## Results for single layers: ionisation energy and minimum direct gap

The table below lists the ionisation energy and minimum direct gap of 11 single layers, calculated with SCAN in GPAW 26.7.0. We did not relax the structures again. They had been relaxed earlier with PBE+D3(BJ).

| crystal | ionisation energy (eV) | minimum direct gap (eV) |
|---|---|---|
| HfTiS4 | 6.34 | 0.7 |
| ZrHfS4 | 6.71 | 1.5 |
| WSe2 | 5.26 | 1.7 |
| MoS2 | 6.18 | 1.9 |
| PtSe2 | 5.90 | 1.9 |
| InTe | 5.67 | 1.9 |
| WS2 | 5.93 | 2.0 |
| ZrS2 | 6.76 | 2.0 |
| Cu2WS4 | 5.89 | 2.1 |
| GaSe | 6.10 | 2.5 |
| SiS2 | 6.78 | 3.9 |

We found no clear connection between the minimum direct gap and the ionisation energy of these crystals. The ionisation energy ranged from 5.26 eV for WSe2 to 6.78 eV for SiS2. Averaged over the 7 crystals that contain sulfur, the ionisation energy was 6.37 eV. For the remaining crystals the mean was 5.73 eV.